**Change in volume per atom and distance to the site's neighbours in point defects in crystals that contain iron, computed values**

This table holds the change in volume per atom and distance to the site's neighbours of 9 point defects in crystals that contain iron. The numbers come from MACE-MPA-0 calculations run in MACE 0.3.16.

```
crystal  crystal structure                                           defect  change in volume (%)  mean distance to neighbours (Å)
LiFeP               P4/nmm                       Cu-doped, cell of 24 atoms                   1.7                            2.325
BiFeO3                 R3c                       Cr-doped, cell of 40 atoms                  −2.5                            2.129
FeNi3               P4/mmm  25% Ga, +2.4% biaxial strain in the (001) plane                   0.3                            2.534
FeIr4                 I4/m                       Zn-doped, cell of 30 atoms                   0.3                            2.731
InFeCo2            Heusler                       Cu-doped, cell of 32 atoms                   0.5                            2.623
Fe3Ni13              P-6m2                       Au-doped, cell of 48 atoms                   1.5                            2.588
FeCo                  C2/m                                         8.33% Ni                   0.0                            2.478
FeSbO4                Cmmm                        F-doped, cell of 24 atoms                   1.3                            2.194
Fe                  I4/mmm  3.12% Ni, +3% biaxial strain in the (001) plane                  −0.1                            2.668
```

The distance to the site's neighbours spans from 2.129 Å for Cr-doped BiFeO3 to 2.731 Å for Zn-doped FeIr4. Change in volume per atom and distance to the site's neighbours seem unrelated in this set of crystals. Neither follows the other in a clear way.